Calculations with PBE in VASP supply the volume per atom and density of 13 crystals of space group Fm-3m that contain chlorine, which the following table sets side by side.

```
crystal     volume per atom (Å³)  density (g/cm³)
YCu6ClO8                    12.5             5.25
Ge3Cl                       20.2             5.20
HfCl7                       19.6             4.53
Cs2ZnSbCl6                  30.6             3.61
ZnCl3                       19.8             3.60
MnCl3                       19.8             3.38
SeBr2Cl6                    28.4             2.93
Ca2BeCl6                    21.2             2.63
LiBiCl6                     34.3             2.60
LaScCl6                     36.9             2.23
MgCl6                       29.5             1.91
Mg7Cl                       23.3             1.83
NaYCl6                      39.2             1.72
```

No crystal here has a volume per atom above that of NaYCl6, 39.2 Å³, and none falls below that of YCu6ClO8, 12.5 Å³. Where the volume per atom is larger, the density tends to be lower. With a volume per atom of 30.6 Å³, Cs2ZnSbCl6 outranks Ca2BeCl6 at 21.2 Å³. Its density, however, comes out higher: 3.61 g/cm³ for Cs2ZnSbCl6 against 2.63 g/cm³ for Ca2BeCl6. Heavier atoms make up for the extra space. The atoms of Cs2ZnSbCl6 average 66.57 u, those of Ca2BeCl6 only 33.54 u, so Cs2ZnSbCl6 ends up denser even with the larger volume per atom, because density is mean atomic mass over volume per atom.